## Results for crystals of four elements: mean nearest-neighbour distance, net spin moment per atom and density

This table holds calculated mean nearest-neighbour distance, net spin moment per atom and density for 9 crystals of four elements, obtained with PBEsol in VASP.

| crystal | structure | mean nearest-neighbour distance (Å) | net moment per atom (μB) | density (g/cm³) |
|---|---|---|---|---|
| Mn2CdSe2S | Imm2 | 2.45 | 1.7 | 4.64 |
| MgZnCo2F10 | C2 | 1.90 | 0.6 | 3.91 |
| LaAl2FeO6 | Fm-3m | 2.00 | 0.5 | 5.64 |
| MgCdNiO3 | Cmcm | 2.03 | 0.3 | 5.94 |
| Ca2MgNiO6 | P4/mmm | 2.01 | 0.3 | 3.94 |
| TaNb2VO8 | C222 | 1.98 | 0.2 | 6.28 |
| TiV2CN2 | P-6m2 | 2.08 | 0.2 | 5.85 |
| Hf4NbCrN6 | P-3m1 | 2.19 | 0.1 | 12.22 |
| Fe2SnPbO6 | R3 | 2.01 | 0.0 | 7.50 |

Crystals with a higher density mostly had a smaller net spin moment per atom. This did not hold for LaAl2FeO6 and Ca2MgNiO6. LaAl2FeO6 had a higher density (5.64 g/cm³, against 3.94 g/cm³ for Ca2MgNiO6), and yet its net spin moment per atom was larger: 0.5 μB against 0.3 μB. The smallest net spin moment per atom in the table belonged to Fe2SnPbO6 (0.0 μB), the largest to Mn2CdSe2S (1.7 μB).